# Young's modulus and elastic constant C33 for a set of crystals that contain zinc

Here we compare 9 crystals that contain zinc. For each one the table gives the Young's modulus and elastic constant C33. The values come from vdW-DF-C09 calculations in SIESTA.

| crystal | Young's modulus (GPa) | C33 (GPa) |
|---|---|---|
| ZnSiN2 (R3m) | 232.2 | 366.69 |
| ScZnGe (P-62m) | 103.6 | 142.32 |
| Zn2SeS (P3m1) | 69.4 | 140.90 |
| ZnNiBi2 (P-3m1) | 88.8 | 121.96 |
| Zn2TeSe (P3m1) | 61.6 | 118.65 |
| Sc2Zn2S5 (P-3m1) | 89.0 | 83.73 |
| Li2ZnSnS4 (I-42m) | 50.3 | 59.18 |
| Zn2AsI (R3m) | 38.8 | 55.51 |
| ZnCl2 (R-3m) | 47.1 | 39.24 |

The elastic constant C33 of ZnSiN2 is 366.69 GPa. This is the highest value here. The lowest value belongs to ZnCl2, at 39.24 GPa. Crystals with a higher elastic constant C33 mostly have a higher Young's modulus as well. An exception is Zn2SeS against Sc2Zn2S5. Its elastic constant C33 is higher (140.90 GPa against 83.73 GPa), yet its Young's modulus is lower (69.4 GPa against 89.0 GPa).